Films with (11-20) faces that contain sulfur: calculated band gap, electron affinity and mean nearest-neighbour distance

The following table summarizes the band gap, electron affinity and mean nearest-neighbour distance calculated for 16 films with (11-20) faces that contain sulfur, where every calculation used PBEsol in VASP 6.6.1.

| crystal | crystal structure | film | band gap (eV) | electron affinity (eV) | mean nearest-neighbour distance (Å) |
|---|---|---|---|---|---|
| GeSnTeS(11-20) | R3m | 4.1 Å | 1.01 | 3.84 | 2.558 |
| CdPbTeS(11-20) | R3m | 8.4 Å | 1.12 | 3.71 | 2.662 |
| LiScS2(11-20) | P-6m2 | 13.0 Å | 1.36 | 3.71 | 2.465 |
| Cd5SeS4(11-20) | R3m | 6.2 Å | 1.69 | 4.13 | 2.487 |
| CdS(11-20) | wurtzite | 8.2 Å | 1.87 | 4.26 | 2.470 |
| Li2In2TeS3(11-20) | – | 8 Å, Te at the surface | 1.90 | 3.94 | 2.490 |
| Zn5TeSe2S2(11-20) | R3m | 7.9 Å | 1.95 | 3.61 | 2.352 |
| Zn4TeS3(11-20) | P3m1 | 7.8 Å | 2.01 | 3.52 | 2.308 |
| MgBeHgS3(11-20) | P3m1 | 5.8 Å | 2.12 | 3.73 | 2.234 |
| ZnCd3Se2S2(11-20) | R3m | 4.1 Å | 2.13 | 3.78 | 2.421 |
| Zn3HgS4(11-20) | P3m1 | 5.8 Å | 2.14 | 3.93 | 2.294 |
| Cd2SeS(11-20) | P3m1 | 4.2 Å | 2.27 | 3.76 | 2.482 |
| LiInS2(11-20) | – | 8 Å, S at the surface | 2.48 | 3.92 | 2.447 |
| MgZn3CdS5(11-20) | R3m | 3.9 Å | 2.74 | 3.55 | 2.278 |
| MgZn2S3(11-20) | P3m1 | 3.9 Å | 2.91 | 3.26 | 2.251 |
| Y3Al3S2O7(11-20) | – | 8 Å, S at the surface | 3.05 | 4.36 | 1.991 |

The largest mean nearest-neighbour distance in the table is found for CdPbTeS(11-20), at 2.662 Å, and the smallest for Y3Al3S2O7(11-20), at 1.991 Å. A smaller mean nearest-neighbour distance is mostly found in crystals whose band gap is larger. Not all pairs follow the trend. For Cd2SeS(11-20), the band gap is larger than for Zn5TeSe2S2(11-20) (2.27 eV against 1.95 eV), while the mean nearest-neighbour distance of Cd2SeS(11-20) (2.482 Å) is larger than that of Zn5TeSe2S2(11-20) (2.352 Å).